Below are calculated values of the minimum optical phonon frequency, maximum zone-centre phonon frequency without LO shift and product of resistivity and mean free path for 14 crystals with the Heusler structure. The method throughout was PBE, run in GPAW.

| crystal | min. optical phonon at Γ (cm⁻¹) | max. phonon at Γ, no LO shift (cm⁻¹) | resistivity × mean free path (×10⁻¹⁶ Ω m²) |
|---|---|---|---|
| CdAg2Ge | 69 | 110 | 11.354 |
| LiAg2Ge | 88 | 303 | 12.554 |
| LiPd2Sn | 111 | 340 | 8.458 |
| LuInCu2 | 111 | 153 | 13.842 |
| Li2MgPb | 125 | 307 | 17.559 |
| Ni2AgSn | 138 | 195 | 7.695 |
| AlRu2Mo | 140 | 307 | 10.535 |
| Al2CoCu | 153 | 316 | 8.032 |
| Ru2SiAs | 156 | 258 | 9.008 |
| TiTaRu2 | 161 | 213 | 9.634 |
| TaWMo2 | 161 | 229 | 7.727 |
| Ru2SiGe | 176 | 263 | 14.601 |
| LiAl2Rh | 202 | 442 | 8.467 |
| Al2CoRu | 213 | 344 | 10.048 |

In this table there is no clear relation between product of resistivity and mean free path and minimum optical phonon frequency. Of the crystals listed, 3 contain germanium. Their mean product of resistivity and mean free path is 12.836 ×10⁻¹⁶ Ω m², whilst the others come to 10.091 ×10⁻¹⁶ Ω m².